**Calculated band gap and mean nearest-neighbour distance of films that contain gallium**

Using PBEsol in the unnamed code, I worked out the band gap and mean nearest-neighbour distance for 13 films that contain gallium, and these calculated values make up the table below.

```
crystal            crystal structure                     film  band gap (eV)  mean nearest-neighbour distance (Å)
MgGa3Ni4(10-10)                 R-3m                    4.7 Å           0.00                               2.3650
AlGa2InSb4(11-20)                R3m                    6.6 Å           0.00                               2.6713
GaAl3As4(11-20)                P-3m1                    3.7 Å           0.00                               2.5701
CaGa2(10-10)                P6_3/mmc                    3.8 Å           0.00                               2.6491
Ga5As3P2(11-20)                  R3m                    5.9 Å           0.21                               2.3895
GaBSb2(11-20)                    R3m                    8.0 Å           0.28                               2.3459
AlGa4P5(11-20)                   R3m                    5.8 Å           0.33                               2.3369
AlGaAsN(11-20)                  P3m1                    8.8 Å           0.46                               2.0283
GaP(110)                 zinc blende                   15.4 Å           1.00                               2.3400
Ga2O3(010)                      Pbcn                   10.0 Å           1.00                               1.9138
GaN(10-10)                         –  14 Å, Ga at the surface           1.62                               1.9022
AlGa4N5(10-10)                     –  14 Å, Al at the surface           1.74                               1.8891
TaGaO4(010)                     P2/c                   11.2 Å           3.18                               1.9002
```

On the whole, crystals with a larger band gap have a smaller mean nearest-neighbour distance, although the pattern is not perfect. GaP(110) goes against this. Its band gap is larger than that of AlGaAsN(11-20) (1.00 eV against 0.46 eV), yet its mean nearest-neighbour distance is larger (2.3400 Å against 2.0283 Å).